Calculated mean nearest-neighbour distance, surface energy, work function and density of states near the Fermi level of films that contain titanium

For 10 films that contain titanium I calculated the mean nearest-neighbour distance, surface energy, work function and density of states near the Fermi level with PBE, using VASP, and the following table sets out the results.

```
crystal,crystal structure,film,mean nearest-neighbour distance (Å),surface energy (J/m²),work function (eV),DOS within 0.2 eV of the Fermi level (states/eV per atom)
TiTa(110),CsCl type,11.6 Å,2.74,1.94,4.54,1.8
TiPt(100),Pmma,9.3 Å,2.68,1.80,4.31,1.2
TiTaSi2(100),Immm,3.6 Å,2.55,2.04,3.66,1.0
TiNiSi(100),Pnma,6.2 Å,2.36,2.61,4.60,0.9
Ti2AlC(10-10),P6_3/mmc,5.3 Å,2.23,2.42,4.24,0.8
TiS(10-10),NiAs type,5.6 Å,2.43,0.88,3.89,0.6
Hf2TiN3(010),Immm,6.7 Å,2.16,1.40,2.40,0.4
TiCrO4(010),Cmmm,13.0 Å,1.88,0.38,6.01,0.3
TiTaNbC3(010),Imm2,6.7 Å,2.15,1.48,3.47,0.3
TiTaC2(110),P4/mmm,8.8 Å,2.13,1.50,3.84,0.2
```

I find the highest density of states near the Fermi level for TiTa(110), at 1.8 states/eV per atom, and the lowest for TiTaC2(110), at 0.2 states/eV per atom. Broadly, I see density of states near the Fermi level and mean nearest-neighbour distance rising and falling together here, in the sense that a higher density of states near the Fermi level tends to come with a larger mean nearest-neighbour distance. Compare TiNiSi(100) and TiS(10-10). The density of states near the Fermi level is 0.9 states/eV per atom for TiNiSi(100) and 0.6 states/eV per atom for TiS(10-10), the mean nearest-neighbour distance 2.36 Å and 2.43 Å. Here the crystal with the higher density of states near the Fermi level has the smaller mean nearest-neighbour distance, contrary to the trend. If I average the density of states near the Fermi level over the 3 crystals that contain carbon, I get 0.4 states/eV per atom. For the rest the mean is 0.9 states/eV per atom.